I computed minimum direct gap, ionisation energy and electron affinity for 12 films that contain scandium with PBE, using CP2K. The results are in the table. Before computing the values, I relaxed the structures with LDA.

```
crystal            crystal structure                    film  minimum direct gap (eV)  ionisation energy (eV)  electron affinity (eV)
ScNbCo2Sb2(11-20)                R3m                   4.2 Å                      0.2                    3.93                     3.8
YScAl2N4(110)                      –   8 Å, Y at the surface                      0.3                    1.80                     1.5
LuScAl2N4(110)                     –  8 Å, Lu at the surface                      0.7                    2.19                     1.5
ScIn3Te4(100)                  I-42m                   4.1 Å                      1.0                    4.97                     4.3
ScGaN2(11-20)                   R-3m                   6.2 Å                      1.2                    4.01                     2.9
ScAlN2(110)                        –  8 Å, Sc at the surface                      1.3                    3.51                     2.2
ScAl2GaN4(110)                     –  8 Å, Ga at the surface                      1.4                    4.82                     3.6
Sc2SeS2(100)                   I-4m2                   3.8 Å                      1.5                    5.95                     4.5
ScInN2(100)                     C2/m                  13.6 Å                      2.1                    4.10                     2.5
RbScO2(11-20)                   R-3m                   6.4 Å                      2.6                    3.64                     1.0
ScZnAlO4(11-20)                  R3m                   6.4 Å                      3.4                    6.02                     2.7
Na2YScF8(11-20)                    –  8 Å, Sc at the surface                      6.6                    8.13                     1.6
```

Where the minimum direct gap is larger, the ionisation energy is mostly higher as well. Compare RbScO2(11-20) and ScIn3Te4(100). The minimum direct gap of RbScO2(11-20) is larger (2.6 eV against 1.0 eV), but its ionisation energy, 3.64 eV, is lower than that of ScIn3Te4(100), 4.97 eV. Na2YScF8(11-20) has the largest minimum direct gap in the table, 6.6 eV. ScNbCo2Sb2(11-20) has the smallest, 0.2 eV.